# Table of outward shift of the neighbours, maximum gap near the Fermi level and defect formation energy for point defects in crystals that contain gallium

The outward shift of the neighbours, maximum gap near the Fermi level and defect formation energy below were calculated for 21 point defects in crystals that contain gallium with PBE, using the unnamed plane-wave code.

| crystal | crystal structure | defect | mean outward shift of neighbours (Å) | max. gap near the Fermi level (eV) | defect formation energy (eV) |
|---|---|---|---|---|---|
| LaSc2GaO6 | R3 | Sc vacancy (site 1 of 2), cell of 39 atoms | 0.168 | 4.02 | 11.87 |
| Al2GaInO6 | Cm | Al vacancy (6-fold site), cell of 29 atoms | 0.313 | 2.44 | 11.65 |
| ScGaN2 | P-4m2 | Ga vacancy, cell of 31 atoms | 0.384 | 1.73 | 6.70 |
| Al3GaO6 | Cm | O vacancy (site 5 of 6), cell of 39 atoms | -0.040 | 2.33 | 6.35 |
| Sc3GaO6 | R-3 | O vacancy, cell of 39 atoms | -0.078 | 2.72 | 5.32 |
| YScGaN3 | P3m1 | N vacancy (next to 3 Sc and 3 Y), cell of 23 atoms | 0.055 | 0.39 | 3.88 |
| AlGa4In3P8 | Pm | In vacancy (site 1 of 3), cell of 31 atoms | -0.102 | 0.78 | 3.80 |
| Ga5InN6 | P3m1 | N vacancy (site 5 of 6), cell of 47 atoms | -0.028 | 1.03 | 2.99 |
| Ga6AsP5 | Cm | Ga vacancy (site 6 of 6), cell of 35 atoms | 0.011 | 0.20 | 2.79 |
| GaN | zinc blende | N vacancy, cell of 31 atoms | -0.033 | 2.35 | 2.64 |
| Y2AlGa2InN6 | P1 | N vacancy (site 6 of 6), cell of 35 atoms | -0.024 | 1.32 | 2.56 |
| GaInN2 | R3m | N vacancy (next to 3 Ga and 1 In), cell of 27 atoms | 0.066 | 1.35 | 2.09 |
| Ga2TeS2 | I4_1md | Te vacancy, cell of 39 atoms | -0.340 | 0.99 | 2.01 |
| AlGaCu2Se4 | I-4 | Cu-on-Al antisite, cell of 40 atoms | -0.023 | 0.36 | 1.88 |
| GaAuGeSe4 | I-4 | Ge-on-Se antisite, cell of 35 atoms | 0.027 | 0.36 | 1.51 |
| AlGaInN3 | Cm | N vacancy (next to 1 Ga and 3 In), cell of 35 atoms | -0.121 | 1.39 | 1.39 |
| GaB5As6 | Cm | Ga-on-B antisite (site 4 of 5), cell of 36 atoms | 0.232 | 0.44 | 0.47 |
| AlGa5As6 | R3 | Ga-on-Al antisite, cell of 48 atoms | 0.007 | 0.35 | 0.27 |
| Ga3InS6 | R3 | In-on-Ga antisite (site 3 of 3), cell of 30 atoms | 0.106 | 0.33 | 0.11 |
| Ga2AsP | P-4m2 | P-on-As antisite, cell of 32 atoms | -0.063 | 0.83 | -0.17 |
| Ga4P3N | P-4m2 | P-on-N antisite, cell of 32 atoms | 0.260 | 0.62 | -0.98 |

The maximum gap near the Fermi level says little about the outward shift of the neighbours in this set of crystals.